Using VASP, we computed the outward shift of the neighbours and defect formation energy of 6 point defects in crystals that contain silver at the r2SCAN level. The results are listed in the table.

\begin{tabular}{lrrrr}
\hline
crystal & crystal structure & defect & mean outward shift of neighbours (Å) & defect formation energy (eV) \\
\hline
Ag5Pb2O6 & P-31m & Pb vacancy, cell of 25 atoms & 0.34 & 5.93 \\
InAgAu3 & P3m1 & In-on-Au antisite (next to 3 Ag, 6 Au and 2 In), cell of 30 atoms & 0.03 & -0.08 \\
LiAlAg2 & Heusler & Ag vacancy, cell of 31 atoms & -0.08 & 0.88 \\
Na3AgS2 & Ibam & S vacancy, cell of 23 atoms & -0.40 & 3.76 \\
CdAg3 & P6\_3/mmc & Ag-on-Cd antisite, cell of 24 atoms & -0.01 & -0.02 \\
ZnAg3 & P6\_3/mmc & Zn-on-Ag antisite, cell of 24 atoms & -0.02 & 0.03 \\
\hline
\end{tabular}

Within this set, the outward shift of the neighbours and the defect formation energy show no clear relation to each other. Among the crystals considered, the Pb vacancy in Ag5Pb2O6 has the highest defect formation energy (5.93 eV), whereas the In-on-Au antisite in InAgAu3 has the lowest defect formation energy (-0.08 eV). All defects considered are neutral, with energies given for atoms exchanged with the pure elements.